For 6 point defects in crystals that contain oxygen, this entry gives density of states near the Fermi level and defect formation energy as obtained from LDA calculations in Quantum ESPRESSO 7.5.

| crystal | crystal structure | defect | DOS within 0.4 eV of the Fermi level (states/eV per atom) | defect formation energy (eV) |
|---|---|---|---|---|
| ZnCuO2 | P3m1 | O vacancy (next to 3 Cu and 1 Zn), cell of 35 atoms | 0.54 | 2.34 |
| BaNbO3 | P6_3/mmc | H interstitial, cell of 31 atoms | 0.22 | 0.90 |
| VO2 | P4_2/mnm | O vacancy, cell of 23 atoms | 0.63 | 4.32 |
| SrRuO3 | Cmcm | Ru vacancy, cell of 29 atoms | 0.68 | 3.07 |
| RhIr3O8 | Cmmm | Ir vacancy (site 2 of 2), cell of 23 atoms | 0.53 | 4.16 |
| LiInO | Cmmm | Li vacancy, −0.8% biaxial strain in the (110) plane, cell of 23 atoms | 0.20 | 3.15 |

No clear relation between density of states near the Fermi level and defect formation energy appears in this table. The O vacancy in VO2 shows the highest defect formation energy in the table (4.32 eV), while the H interstitial in BaNbO3 shows the lowest (0.90 eV). The O vacancy in ZnCuO2 and the Ir vacancy in RhIr3O8 have nearly the same density of states near the Fermi level, 0.54 states/eV per atom and 0.53 states/eV per atom, but clearly different defect formation energies, 2.34 eV and 4.16 eV.